# Computed minimum direct gaps across crystals of four elements

For 15 crystals of four elements, the minimum direct gaps shown below come from calculations with r2SCAN+D3(BJ), run in the unnamed plane-wave code. The structures themselves come from an earlier relaxation with PBE+D3(BJ). The mean atomic mass is not a result of the calculations. It follows directly from the chemical formula.

```
crystal             mean atomic mass (u)  minimum direct gap (eV)
BiSb3Te3Se3 (Pm)                     119                      0.3
Ga2In2TeSe3 (R3m)                     92                      0.3
Bi3SbTe5Se (Cm)                      147                      0.4
Ti2Cd2P3Cl3 (C2/m)                    52                      0.8
In6TeSe2S3 (Cm)                       89                      0.8
Zr2Cd2P3Cl3 (C2/m)                    61                      1.0
SrHgPBr (Pmm2)                       100                      1.1
WMoSe2S2 (Pm)                         84                      1.3
Ga3InSe2S2 (P3m1)                     68                      1.4
ZrHfSn2S8 (Pm)                        64                      1.5
WMoSe2S2 (Cm)                         84                      1.6
CaMg2HgO4 (R3m)                       44                      1.8
LiGeH3O3 (Pna2_1)                     16                      4.4
LiSiH3O3 (Pna2_1)                     11                      5.4
LiH3CO3 (Pna2_1)                       9                      5.8
```

Where the minimum direct gap is larger, the mean atomic mass is mostly lower. Not every pair fits. With a minimum direct gap of 1.6 eV, WMoSe2S2 (Cm) is ahead of Ti2Cd2P3Cl3 at 0.8 eV, but its mean atomic mass of 84 u is higher than the 52 u of Ti2Cd2P3Cl3. On average, the minimum direct gap comes to 5.2 eV for the 3 crystals that contain hydrogen, and to 1.0 eV for the rest.

Calculations of this kind cannot tell whether all of these crystals can actually be made, and some of them exist only on paper.